# Crystals of space group P6_3/mmc compared by formation energy, maximum zone-centre phonon frequency without LO shift and minimum optical phonon frequency

Below are 9 crystals of space group P6_3/mmc with their formation energy, maximum zone-centre phonon frequency without LO shift and minimum optical phonon frequency, each calculated with r2SCAN using the unnamed code.

| crystal | formation energy (eV/atom) | max. phonon at Γ, no LO shift (cm⁻¹) | min. optical phonon at Γ (cm⁻¹) |
|---|---|---|---|
| LiScO2 | -3.079 | 932.8 | -130.91 |
| RbScO2 | -2.658 | 610.5 | -108.32 |
| La2Sn | -0.695 | 129.4 | -54.96 |
| TaCr2 | 0.070 | 393.5 | 84.81 |
| Ti2AlC | -0.830 | 650.3 | 99.98 |
| Ni3Sb | -0.083 | 260.3 | 103.53 |
| Al3Ir | -0.745 | 421.4 | 111.77 |
| Ti2Ga | -0.463 | 304.9 | 112.40 |
| TiMoN2 | -1.077 | 597.0 | 129.05 |

Where the maximum zone-centre phonon frequency without LO shift is higher, the formation energy is mostly lower. TaCr2 runs against this: its maximum zone-centre phonon frequency without LO shift is higher than that of La2Sn (393.5 cm⁻¹ against 129.4 cm⁻¹), but its formation energy is higher (0.070 eV/atom against -0.695 eV/atom). TaCr2 has the highest formation energy in the table (0.070 eV/atom), and LiScO2 has the lowest (-3.079 eV/atom). Where the table shows a negative phonon frequency, the mode is imaginary and the structure is not stable in this form.